Using VASP, the density and volume per atom of 12 crystals of three elements were calculated with r2SCAN. The results are tabulated below. The mean atomic mass is derived from the chemical formula rather than from the calculations.

```
crystal          structure  mean atomic mass (u)  density (g/cm³)  volume per atom (Å³)
In4Bi3Sb             P-4m2                 151.0             6.65                  37.7
BaCd4Pt2          P4_2/mnm                 139.6            10.12                  22.9
Al2CdAu4               I-4                 136.3            10.43                  21.7
InBBi2               P-4m2                 135.9             7.75                  29.1
CsZnI3    cubic perovskite                 115.8             5.02                  38.3
BaAu2H2             P6/mmm                 106.7            10.42                  17.0
In4SbAs3                Pm                 100.7             5.55                  30.1
Ce2CoH               Fd-3m                  85.0             7.43                  19.0
Ga4SbP3                 Pm                  61.7             4.61                  22.2
CaHI                P4/nmm                  56.0             3.79                  24.5
Ga2PN                  R3m                  46.1             4.89                  15.7
MgBe3S4              P-43m                  22.4             2.27                  16.4
```

Crystals with a higher density mostly have a higher mean atomic mass as well. Not all crystals follow this pattern. For BaAu2H2, the density is 10.42 g/cm³ and thus higher than the 6.65 g/cm³ of In4Bi3Sb, while the mean atomic mass of BaAu2H2 (106.7 u) is lower than that of In4Bi3Sb (151.0 u).

Although its atoms are heavier on average than those of BaAu2H2, In4Bi3Sb is the less dense crystal. Each atom takes up more room (37.7 Å³ against 17.0 Å³), and density is the mean atomic mass divided by the volume per atom. At the top of the range in density stands Al2CdAu4 with 10.43 g/cm³. At the bottom stands MgBe3S4 with 2.27 g/cm³.